## Values of minimum direct gap and effective electron mass in crystals that contain nitrogen

The following table gives calculated minimum direct gap and effective electron mass for 11 crystals that contain nitrogen. The calculations used LDA as implemented in ABINIT.

```
crystal           minimum direct gap (eV)  electron mass (mₑ)
Al2InP2N (I-4m2)                    0.331                0.09
GaInN2 (I-42d)                      0.633                0.08
YSc2Ga2N5 (Imm2)                    0.918                0.29
AlGa2In2N5 (R3m)                    1.358                0.26
YScGaN3 (P3m1)                      1.658                0.34
YScInN3 (P3m1)                      1.957                0.46
YAlGa2N4 (Pm)                       2.246                0.23
GaAlN2 (R3m)                        2.836                0.25
ScAl5N6 (R3)                        4.117                0.81
BN (P-6m2)                          4.361                0.83
BN (R3m)                            4.623                0.49
```

In most pairs of crystals, the one whose effective electron mass is larger also has the larger minimum direct gap. Take YSc2Ga2N5 and YAlGa2N4. The effective electron mass of YSc2Ga2N5 is larger, 0.29 mₑ against 0.23 mₑ, but its minimum direct gap, 0.918 eV, is smaller than that of YAlGa2N4, 2.246 eV. The 4 crystals that contain indium have a mean minimum direct gap of 1.070 eV. For the others, the mean is 2.966 eV. Of all entries, the largest minimum direct gap belongs to BN (R3m) (4.623 eV) and the smallest minimum direct gap to Al2InP2N (0.331 eV).